We worked through 9 crystals that contain zirconium in UPET, computing the elastic constant C12 and Poisson's ratio of each with PET-OMAD-S, and the results went into the table below.

| crystal | structure | C12 (GPa) | Poisson's ratio |
|---|---|---|---|
| Zr3Hf3WN7 | I4mm | 242.37 | 0.2902 |
| ZrTa3Nb4N8 | P3m1 | 190.20 | 0.2606 |
| Zr2Ti2CN3 | R3m | 130.50 | 0.2418 |
| Lu3ZrN4 | Pm-3m | 105.90 | 0.1991 |
| ZrInCu2 | Heusler | 100.97 | 0.3275 |
| PbZrO3 | cubic perovskite | 82.37 | 0.2939 |
| Li2ZrMoO6 | R3 | 46.34 | 0.2346 |
| ZrP | rock salt | 41.66 | 0.3130 |
| Li2ZrF6 | P-31m | 28.71 | 0.2417 |

Put side by side, Poisson's ratio and elastic constant C12 showed no clear relation for these crystals. For Zr3Hf3WN7 and PbZrO3 the Poisson's ratio was practically the same (0.2902 and 0.2939), while the elastic constant C12 was not, with 242.37 GPa for Zr3Hf3WN7 and 82.37 GPa for PbZrO3. For Poisson's ratio, the range ran from 0.1991 for Lu3ZrN4 up to 0.3275 for ZrInCu2.